**Density of states near the Fermi level and maximum atomic spin moment of crystals that contain selenium**

Below you'll find 9 crystals that contain selenium with their density of states near the Fermi level and maximum atomic spin moment. These are calculated values. The method was LDA, run in VASP. Before these calculations, the structures were relaxed with PBE. The mean atomic mass column comes straight from the formula, not from any calculation.

| crystal | structure | DOS within 0.2 eV of the Fermi level (states/eV per atom) | max. spin moment of an atom (μB) | mean atomic mass (u) |
|---|---|---|---|---|
| MnZnTeSe | P3m1 | 0.52 | 4.012 | 81.7 |
| Mn2Bi2Se2O3 | I4/mmm | 0.43 | 3.597 | 81.5 |
| Cs2Mn3SeN2 | P6/mmm | 0.60 | 3.911 | 67.2 |
| BaCoSeO | Cmcm | 0.72 | 2.195 | 72.8 |
| MnCdTeSe | P3m1 | 0.47 | 4.082 | 93.5 |
| MnNiTeSe | P3m1 | 0.59 | 3.448 | 80.1 |
| MnCrSe2 | Imm2 | 0.68 | 3.693 | 66.2 |
| TiCrSe3 | R3c | 0.63 | 2.410 | 67.4 |
| TaVSe5 | I4mm | 0.72 | 0.000 | 89.5 |

Crystals with a higher density of states near the Fermi level mostly have a smaller maximum atomic spin moment. It is a tendency, not a strict rule. Against this, MnZnTeSe has a higher density of states near the Fermi level than Mn2Bi2Se2O3 (0.52 states/eV per atom against 0.43 states/eV per atom). Its maximum atomic spin moment, 4.012 μB, is larger than that of Mn2Bi2Se2O3, 3.597 μB. Averaged over the 6 crystals that contain manganese, the maximum atomic spin moment is 3.790 μB. For the rest it is 1.535 μB. The maximum atomic spin moment ranges from 0.000 μB for TaVSe5 to 4.082 μB for MnCdTeSe.